**Computed volume per atom, lattice parameter c and minimum direct gap, crystals of the NiAs type**

Entries: 9 crystals of the NiAs type. Columns: volume per atom, lattice parameter c and minimum direct gap, as calculated with r2SCAN in the unnamed code. Only the mean atomic mass is not computed here. It is derived from the formula.

| crystal | volume per atom (Å³) | mean atomic mass (u) | c (Å) | minimum direct gap (eV) |
|---|---|---|---|---|
| PbTe | 35.433 | 167.4 | 7.9284 | 0.47 |
| BaS | 33.279 | 84.7 | 7.7900 | 2.81 |
| CaTe | 32.800 | 83.8 | 7.6369 | 2.37 |
| MnTe | 24.474 | 91.3 | 6.6159 | 1.34 |
| CdSe | 23.282 | 95.7 | 6.6627 | 0.58 |
| MgSe | 20.549 | 51.6 | 6.4160 | 3.26 |
| MnSe | 19.726 | 67.0 | 6.2729 | 1.64 |
| ZnS | 16.404 | 48.7 | 5.8796 | 2.38 |
| BeSe | 14.838 | 44.0 | 5.5504 | 3.00 |

The lattice parameter c spans 5.5504 Å (BeSe) to 7.9284 Å (PbTe). In most cases a larger lattice parameter c comes with a larger volume per atom. CdSe and MnTe run against this: CdSe has the larger lattice parameter c (6.6627 Å against 6.6159 Å), yet its volume per atom is smaller, 23.282 Å³ against 24.474 Å³. The mean lattice parameter c is 7.3937 Å among the 3 crystals that contain tellurium and 6.4286 Å among the rest.